Table 1 lists the minimum direct gaps of 9 crystals of three elements, calculated at the LDA level with FLEUR. Only the mean atomic mass is derived from the formula, not from the calculations.

```
crystal                    minimum direct gap (eV)  mean atomic mass (u)
NaAg3S2 (Fd-3m)                                1.0                    68
KNbO3 (P4mm)                                   2.4                    36
HfTiO4 (I-4m2)                                 2.5                    48
BaSnO3 (cubic perovskite)                      1.5                    61
NaAu3S2 (Fd-3m)                                0.2                   113
Li6CdCl8 (Fm-3m)                               4.0                    29
CsBiO2 (P4mm)                                  1.9                    93
CeSO (half-Heusler)                            1.3                    63
Al3InN4 (Pm-3m)                                3.3                    31
```

Crystals with a higher mean atomic mass tend to have a smaller minimum direct gap. Exceptions do occur. CsBiO2 has a higher mean atomic mass than CeSO (93 u against 63 u), yet its minimum direct gap is larger (1.9 eV against 1.3 eV). Among the crystals listed, the largest minimum direct gap is found for Li6CdCl8, at 4.0 eV, while NaAu3S2 has the smallest, at 0.2 eV.